Below are the layer spacing, mean nearest-neighbour distance, band gap and energy above the bulk of 16 sheets that contain iodine. All values come from PBE+D3(BJ) calculations run in GPAW.

| crystal | form | layer spacing (Å) | mean nearest-neighbour distance (Å) | band gap (eV) | energy above the bulk (J/m²) |
|---|---|---|---|---|---|
| BiTeI | 3 layers | 6.87 | 3.1148 | 0.836 | 0.34 |
| SbI3 | 2 layers | 6.87 | 3.0260 | 2.098 | 0.22 |
| AsI3 | 3 layers | 6.84 | 2.8696 | 1.993 | 0.22 |
| HgI2 | 3 layers | 6.22 | 2.8443 | 1.371 | 0.24 |
| SrIF | 2 layers | 8.92 | 2.8135 | 4.497 | 0.29 |
| MgIBr | 3 layers | 6.54 | 2.7732 | 3.319 | 0.22 |
| AlCuI4 | 2 layers | 6.63 | 2.7492 | 0.511 | 0.27 |
| Hg2PI | 2 layers | 7.70 | 2.6197 | 0.000 | 0.30 |
| TiPbI3Cl3 | 2 layers | 6.19 | 2.5955 | 1.089 | 0.20 |
| IrAsI | 4 layers | 5.38 | 2.5598 | 0.000 | 0.82 |
| NiICl | 3 layers | 6.07 | 2.5350 | 0.000 | 0.33 |
| AlCuAsI | 2 layers | 6.97 | 2.4992 | 0.000 | 0.54 |
| ZrTiI2N2 | 2 layers | 9.16 | 2.3368 | 0.369 | 0.31 |
| LaYC2I2 | 2 layers | 10.58 | 2.3020 | 0.000 | 0.26 |
| TiIN | 2 layers | 8.90 | 2.2738 | 0.000 | 0.33 |
| Be2PI | 2 layers | 6.61 | 2.1753 | 0.635 | 0.46 |

As a rule, a larger mean nearest-neighbour distance goes along with a larger band gap in this table. The trend does not hold for Hg2PI and Be2PI. Although Hg2PI has the larger mean nearest-neighbour distance (2.6197 Å against 2.1753 Å), its band gap is smaller: 0.000 eV against 0.635 eV. Close in mean nearest-neighbour distance, at 2.8443 Å and 2.8135 Å, HgI2 and SrIF still lie well apart in band gap, with 1.371 eV and 4.497 eV. The largest mean nearest-neighbour distance in the table belongs to BiTeI, at 3.1148 Å, and the smallest to Be2PI, at 2.1753 Å.